## Calculated shear modulus, bulk modulus and mean nearest-neighbour distance of crystals that contain potassium

This table collects 13 crystals that contain potassium together with their shear modulus, bulk modulus and mean nearest-neighbour distance. The values come from calculations with PET-OMAD-S, run in UPET.

```
crystal	structure	shear modulus (GPa)	bulk modulus (GPa)	mean nearest-neighbour distance (Å)
Cs3KBr4	Pm-3m	6	12.77	3.54
KH	rock salt	11	14.08	2.80
K3BrCl2	I4/mmm	9	16.75	3.13
RbK3Cl4	Pm-3m	9	17.76	3.17
KC	Immm	7	19.17	2.12
KLiCdTe2	I-4m2	8	19.62	3.02
K4BrF3	Pm-3m	13	21.51	2.90
Cs3KF4	Pm-3m	12	24.47	2.92
K3NaAg8S6	Cm	10	35.36	2.62
CsK2La3S6	C2/m	19	38.42	2.97
KAg3Br4	Pm-3m	11	42.04	2.93
K2TaVO6	Fm-3m	120	186.39	2.07
RbKW2O6	Fm-3m	124	207.06	2.13
```

The highest shear modulus belongs to RbKW2O6 (124 GPa), and the lowest to Cs3KBr4 (6 GPa). Crystals with a higher shear modulus mostly have a higher bulk modulus as well.

The trend is not followed by KH and KLiCdTe2. The shear modulus of KH is higher (11 GPa, against 8 GPa for KLiCdTe2), while the bulk modulus of KH, at 14.08 GPa, is lower than the 19.62 GPa of KLiCdTe2. Likewise, K4BrF3 has a higher shear modulus than KAg3Br4 (13 GPa and 11 GPa), and still its bulk modulus (21.51 GPa) is lower than that of KAg3Br4 (42.04 GPa).

Calculations of this kind say nothing about whether each of these crystals can be made, and some of them exist only on paper.